## Computed band gap, surface energy and electron affinity for a set of films with (110) faces that contain selenium

Listed below are 9 films with (110) faces that contain selenium, each with its band gap, surface energy and electron affinity as calculated with PBEsol in VASP 6.6.1.

```
crystal	crystal structure	film	band gap (eV)	surface energy (J/m²)	electron affinity (eV)
MgCdSe2(110)	I-42d	8.5 Å	2.03	0.41	4.0
CsKSe(110)	half-Heusler	5.7 Å	1.80	0.16	1.4
ScCuSe2(110)	I-42d	4.0 Å	1.76	0.26	3.7
GeSe2(110)	I-42d	12.2 Å	1.42	0.51	4.6
Pb3SeS2(110)	I4/mmm	6.0 Å	1.35	0.18	3.0
Pb2SeS(110)	P4mm	12.3 Å	0.98	0.23	3.4
GaCuSe2(110)	I-42d	11.9 Å	0.90	0.42	4.3
Rb2Se3(110)	Cmc2_1	18.7 Å	0.80	0.18	3.1
SnPb4Se5(110)	I4/mmm	9.1 Å	0.49	0.30	3.8
```

The band gap ranges from 0.49 eV for SnPb4Se5(110) to 2.03 eV for MgCdSe2(110). Judging from this table, the electron affinity says little about the band gap.